For 16 films with (110) faces that contain platinum, the surface energy and mean nearest-neighbour distance were calculated with EAM using LAMMPS 22 Jul 2025 and are given below.

| crystal | crystal structure | film | surface energy (J/m²) | mean nearest-neighbour distance (Å) |
|---|---|---|---|---|
| CoNiPt(110) | I4mm | 5.6 Å | 2.41 | 2.489 |
| Fe2NiPt(110) | Pmmm | 6.4 Å | 2.13 | 2.493 |
| Ni2PdPt(110) | Pmmm | 6.5 Å | 1.96 | 2.540 |
| Cu2AgPt(110) | Pmm2 | 8.8 Å | 1.59 | 2.560 |
| CuPt2W(110) | P4/mmm | 7.8 Å | 2.27 | 2.681 |
| CoNiPt2(110) | Pmmm | 8.6 Å | 2.39 | 2.557 |
| CoNi2Pt3(110) | P4/mmm | 7.5 Å | 2.50 | 2.566 |
| FePt(110) | P4/mmm | 11.4 Å | 2.68 | 2.590 |
| CoCuPt2(110) | Pmmm | 8.6 Å | 2.40 | 2.561 |
| FeCo2Pt(110) | Pmmm | 4.2 Å | 2.28 | 2.503 |
| Fe2Co2NiPt(110) | P4/mmm | 6.1 Å | 2.06 | 2.431 |
| FeCoNiPt(110) | Pmm2 | 6.3 Å | 2.22 | 2.485 |
| AlPt(110) | P4/mmm | 11.4 Å | 1.35 | 2.676 |
| Fe5Ni4Pt(110) | Pmmm | 4.2 Å | 1.77 | 2.478 |
| FePt2Mo(110) | P4/mmm | 3.8 Å | 2.46 | 2.628 |
| Zr2CuPt(110) | P4/mmm | 7.0 Å | 1.83 | 2.793 |

- With 2.68 J/m², FePt(110) shows the highest surface energy. AlPt(110) shows the lowest, with 1.35 J/m².
- The surface energy varies without a discernible dependence on the mean nearest-neighbour distance.
- Although Cu2AgPt(110) and CoCuPt2(110) share almost the same mean nearest-neighbour distance (2.560 Å, 2.561 Å), their surface energies differ clearly, at 1.59 J/m² and 2.40 J/m².